For 12 films with (10-10) faces, the mean nearest-neighbour distance and surface energy were calculated with CHGNet 0.3.0, using the chgnet package. The values are given in the table below.

\begin{tabular}{lrrrr}
\hline
crystal & crystal structure & film & mean nearest-neighbour distance (Å) & surface energy (J/m²) \\
\hline
AlN(10-10) & P6\_3/mmc & 8.6 Å & 1.88 & 1.37 \\
FeGe(10-10) & P6/mmm & 10.0 Å & 2.41 & 1.01 \\
Y(10-10) & hcp & 9.3 Å & 3.47 & 0.65 \\
CrSb(10-10) & NiAs type & 10.4 Å & 2.73 & 0.57 \\
BaMoS3(10-10) & P6\_3/mmc & 11.5 Å & 2.61 & 0.08 \\
NbReSi(10-10) & P-62m & 17.7 Å & 2.54 & 1.30 \\
Ti(10-10) & hcp & 15.1 Å & 2.77 & 0.67 \\
Ta2N(10-10) & P-31m & 4.6 Å & 2.11 & 1.73 \\
TiPdGe(10-10) & P-62m & 13.2 Å & 2.57 & 0.86 \\
ZnS(10-10) & P6\_3mc & 7.8 Å & 2.26 & 0.64 \\
Cd6TeSe2S3(10-10) & P31m & 19.5 Å & 2.59 & 0.15 \\
ZrTi2C3(10-10) & P-3m1 & 11.0 Å & 2.10 & 2.79 \\
\hline
\end{tabular}

The smallest mean nearest-neighbour distance is obtained for AlN(10-10), with 1.88 Å, and the largest for Y(10-10), with 3.47 Å. A higher surface energy tends to go with a smaller mean nearest-neighbour distance in this table. An exception is found in Y(10-10) and BaMoS3(10-10): Y(10-10) has the higher surface energy of the two (0.65 J/m² against 0.08 J/m²), yet its mean nearest-neighbour distance is larger than that of BaMoS3(10-10) (3.47 Å against 2.61 Å). A further exception is given by Ti(10-10) and Cd6TeSe2S3(10-10). The higher surface energy is found for Ti(10-10) (0.67 J/m² against 0.15 J/m²), yet its mean nearest-neighbour distance (2.77 Å) is larger than that of Cd6TeSe2S3(10-10) (2.59 Å).